Calculations with revPBE in PySCF 2.15.1 gave the density of states near the Fermi level and Fermi velocity of 10 crystals of two elements, which are listed in the table. The structures used here had first been relaxed with PBEsol. The mean atomic mass was worked out from the formula and was not part of the computed results.

| crystal | structure | DOS within 0.2 eV of the Fermi level (states/eV per atom) | mean Fermi velocity (×10⁵ m/s) | mean atomic mass (u) |
|---|---|---|---|---|
| SiC | WC type | 0.285 | 10.8 | 20 |
| SiGe | I-4m2 | 0.359 | 13.3 | 50 |
| NbC | rock salt | 0.359 | 8.2 | 52 |
| LuS | rock salt | 0.405 | 9.6 | 104 |
| NiTe2 | CdI2 type | 0.532 | 5.9 | 105 |
| LiPb | CsCl type | 0.336 | 14.2 | 107 |
| HgS | rock salt | 0.434 | 5.5 | 116 |
| LaIn3 | Cu3Au type | 0.512 | 6.0 | 121 |
| WMo | Cmmm | 0.528 | 7.8 | 140 |
| IrRu | C2/m | 0.896 | 6.6 | 147 |

A higher Fermi velocity tended to go with a lower density of states near the Fermi level in this table. An example that did not follow was IrRu against HgS. The Fermi velocity was 6.6 ×10⁵ m/s for IrRu and 5.5 ×10⁵ m/s for HgS, yet the density of states near the Fermi level of IrRu (0.896 states/eV per atom) was higher than that of HgS (0.434 states/eV per atom). At the two ends of the range of Fermi velocity stood LiPb with 14.2 ×10⁵ m/s and HgS with 5.5 ×10⁵ m/s.